Here we collect the ionisation energy and surface energy of 12 films that contain nitrogen. Every value was calculated with PBEsol, using Quantum ESPRESSO.

| crystal | crystal structure | film | ionisation energy (eV) | surface energy (J/m²) |
|---|---|---|---|---|
| B4PN3(010) | Cm | 5.4 Å | 5.7 | −0.488 |
| GaAlN2(100) | Pmn2_1 | 4.7 Å | 5.5 | 2.227 |
| AlB2N3(100) | I-4m2 | 8.1 Å | 5.4 | 2.217 |
| ZnGeN2(11-20) | R3m | 9.6 Å | 5.4 | 1.278 |
| AlIn2N3(100) | Cmc2_1 | 15.3 Å | 5.3 | 1.617 |
| GaInN2(010) | Pmc2_1 | 11.7 Å | 5.2 | 1.555 |
| CdGeN2(11-20) | P3m1 | 8.2 Å | 5.0 | 0.694 |
| MgSiN2(100) | Pna2_1 | 7.9 Å | 4.9 | 1.991 |
| AlB2PN2(100) | Imm2 | 5.3 Å | 4.4 | 0.832 |
| YScInN3(110) | I4mm | 4.7 Å | 3.6 | 0.984 |
| Sr3GaN3(0001) | P6_3/m | 5.4 Å | 3.4 | 0.551 |
| NbN(110) | I4_1md | 5.1 Å | 3.1 | 3.096 |

Looking down the surface energy column, the largest value belongs to NbN(110) (3.096 J/m²) and the smallest to B4PN3(010) (−0.488 J/m²). The surface energy does not follow the ionisation energy in any obvious way across this set of crystals.